**Table of substitution energy and maximum gap near the Fermi level for cadmium-doped crystals**

Below are 11 cadmium-doped crystals. For each, the table gives substitution energy and maximum gap near the Fermi level as calculated with r2SCAN+rVV10 in the unnamed code.

```
crystal      crystal structure                      defect  substitution energy (eV)  max. gap near the Fermi level (eV)
Si2N2O                  Cmc2_1  Cd-doped, cell of 40 atoms                      9.14                                 4.3
YGaO3                     Pnma  Cd-doped, cell of 40 atoms                      4.65                                 4.0
TiZnO3                     R3c  Cd-doped, cell of 40 atoms                      0.89                                 3.2
Li2O                      Pnma  Cd-doped, cell of 48 atoms                      5.01                                 3.2
AlGa5N6                   P3m1  Cd-doped, cell of 48 atoms                      4.13                                 2.2
Mg2InAgTe4               I-42m  Cd-doped, cell of 40 atoms                      0.94                                 1.6
SnS2                 CdI2 type  Cd-doped, cell of 27 atoms                      2.12                                 1.4
ZnO                zinc blende  Cd-doped, cell of 32 atoms                      1.11                                 1.0
PbTe                 rock salt  Cd-doped, cell of 32 atoms                      0.39                                 0.7
BiSb5Te6Se3                 Cm  Cd-doped, cell of 30 atoms                     −0.29                                 0.5
Ga6P5N                      Cm  Cd-doped, cell of 36 atoms                      1.07                                 0.4
```

There is a tendency here. Crystals with a higher substitution energy usually have a larger maximum gap near the Fermi level. Compare Cd-doped SnS2 with Cd-doped TiZnO3. Cd-doped SnS2 has the higher substitution energy (2.12 eV against 0.89 eV), but its maximum gap near the Fermi level is smaller (1.4 eV against 3.2 eV). Cd-doped ZnO and Cd-doped Mg2InAgTe4 also break the trend. Cd-doped ZnO has the higher substitution energy (1.11 eV against 0.94 eV), but its maximum gap near the Fermi level of 1.0 eV is smaller than the 1.6 eV of Cd-doped Mg2InAgTe4. Maximum gap near the Fermi level ranges from 0.4 eV for Cd-doped Ga6P5N to 4.3 eV for Cd-doped Si2N2O. Defects: neutral. Reference for exchanged atoms: the pure elements.